The following table holds 10 crystals of space group R-3m that contain oxygen. For each of them the elastic constant C12 and longitudinal speed of sound were calculated with PET-MAD-S 1.6, and the program used was UPET 0.3.1.

| crystal | C12 (GPa) | longitudinal speed of sound (km/s) |
|---|---|---|
| MoGeO2 | 149.8 | 5.4 |
| PtSnO2 | 97.4 | 4.2 |
| NaLiCo2O4 | 96.8 | 7.3 |
| GaCuO2 | 89.0 | 6.4 |
| InCuO2 | 77.5 | 5.3 |
| Ra2SrP2O8 | 70.6 | 4.0 |
| Sr3P2O8 | 69.2 | 6.0 |
| CuScO2 | 67.2 | 6.8 |
| Sr3V2O8 | 54.1 | 5.6 |
| Ba2AuClO2 | 39.0 | 3.3 |

If we sort the crystals by elastic constant C12, their longitudinal speed of sound follows no clear pattern. Take PtSnO2 and NaLiCo2O4: their elastic constants C12 (97.4 GPa and 96.8 GPa) are close, while their longitudinal speeds of sound (4.2 km/s and 7.3 km/s) are clearly apart. Of all the crystals in the table, MoGeO2 has the highest elastic constant C12, 149.8 GPa, and Ba2AuClO2 the lowest, 39.0 GPa.